## Computed surface energy and mean nearest-neighbour distance for films with (110) faces

We calculate the surface energy and mean nearest-neighbour distance of 16 films with (110) faces with PET-OMat-S+D3(BJ), using UPET, and collect the values in the table below.

\begin{tabular}{lrrrr}
\hline
crystal & crystal structure & film & surface energy (J/m²) & mean nearest-neighbour distance (Å) \\
\hline
CsTlICl(110) & P4mm & 6.8 Å & 0.135 & 3.1317 \\
RbBr(110) & CsCl type & 8.6 Å & 0.256 & 3.5474 \\
HgTe(110) & zinc blende & 7.1 Å & 0.286 & 2.8080 \\
NaI(110) & rock salt & 6.8 Å & 0.344 & 3.1394 \\
InAgSe2(110) & I-42d & 6.4 Å & 0.457 & 2.5736 \\
CdSe(110) & zinc blende & 6.6 Å & 0.476 & 2.6186 \\
In2GeTe(110) & I-42d & 6.8 Å & 0.500 & 2.7275 \\
InCuSe2(110) & I-42d & 4.2 Å & 0.503 & 2.4535 \\
AlCuTe2(110) & I-42d & 6.4 Å & 0.515 & 2.5631 \\
CdS(110) & zinc blende & 6.3 Å & 0.583 & 2.4953 \\
CuInS2(110) & I-42d & 3.9 Å & 0.587 & 2.3143 \\
In2AsP(110) & I-42d & 8.6 Å & 0.715 & 2.5686 \\
TiO2(110) & I4\_1/amd & 6.7 Å & 1.562 & 1.8563 \\
BAs(110) & zinc blende & 15.3 Å & 1.906 & 2.0496 \\
LiPN2(110) & I-42d & 9.7 Å & 2.393 & 1.7099 \\
MgSiN2(110) & I-42d & 9.8 Å & 2.538 & 1.8005 \\
\hline
\end{tabular}

Of all entries, RbBr(110) reaches the largest mean nearest-neighbour distance (3.5474 Å), while LiPN2(110) shows the smallest (1.7099 Å). Where the surface energy is higher, the mean nearest-neighbour distance is mostly smaller. Counter to this tendency, the mean nearest-neighbour distance of In2AsP(110) (2.5686 Å) is larger than that of InCuSe2(110) (2.4535 Å), even though the surface energy of In2AsP(110) is higher (0.715 J/m² vs 0.503 J/m²).